Given below: maximum shift of a host atom, defect formation energy and density of states near the Fermi level of 8 point defects in crystals that contain tellurium. All values were calculated with LDA, using CP2K 2026.2.

| crystal | crystal structure | defect | max. shift of a host atom (Å) | defect formation energy (eV) | DOS within 0.4 eV of the Fermi level (states/eV per atom) |
|---|---|---|---|---|---|
| Sn2Te2SeS | P3m1 | Te vacancy (site 2 of 2), cell of 23 atoms | 0.07 | 0.5 | 0.35 |
| TiMoTe4 | P-6m2 | F interstitial, +1.5% biaxial strain in the (0001) plane, cell of 25 atoms | 0.12 | −3.2 | 0.39 |
| CdPbTe2 | R-3m | Pb-on-Te antisite, cell of 28 atoms | 0.12 | 1.4 | 0.29 |
| SnTe2 | Fd-3m | Sn-on-Te antisite, cell of 24 atoms | 0.30 | 0.3 | 0.49 |
| GaGe3BiTe6 | R3m | Te vacancy (site 2 of 6), cell of 32 atoms | 0.32 | 1.2 | 0.34 |
| GaGe2SbTe5 | P3m1 | Te vacancy (next to 3 Ga), cell of 35 atoms | 0.32 | 1.1 | 0.30 |
| ZrTe2 | CdI2 type | Te interstitial, cell of 28 atoms | 0.37 | 3.2 | 0.45 |
| TiSnTe4 | P2/m | Ti vacancy, cell of 23 atoms | 0.58 | 3.3 | 0.63 |

In most cases, the crystal with the larger maximum shift of a host atom also has the higher defect formation energy. Counterexample: the Te vacancy in GaGe2SbTe5 and the Pb-on-Te antisite in CdPbTe2. Maximum shift of a host atom: 0.32 Å and 0.12 Å. Defect formation energy: 1.1 eV and 1.4 eV. So the Te vacancy in GaGe2SbTe5 has the larger maximum shift of a host atom and yet the lower defect formation energy. Maximum shift of a host atom: maximum 0.58 Å (the Ti vacancy in TiSnTe4), minimum 0.07 Å (the Te vacancy in Sn2Te2SeS). Defects: neutral. Reference for exchanged atoms: the pure elements.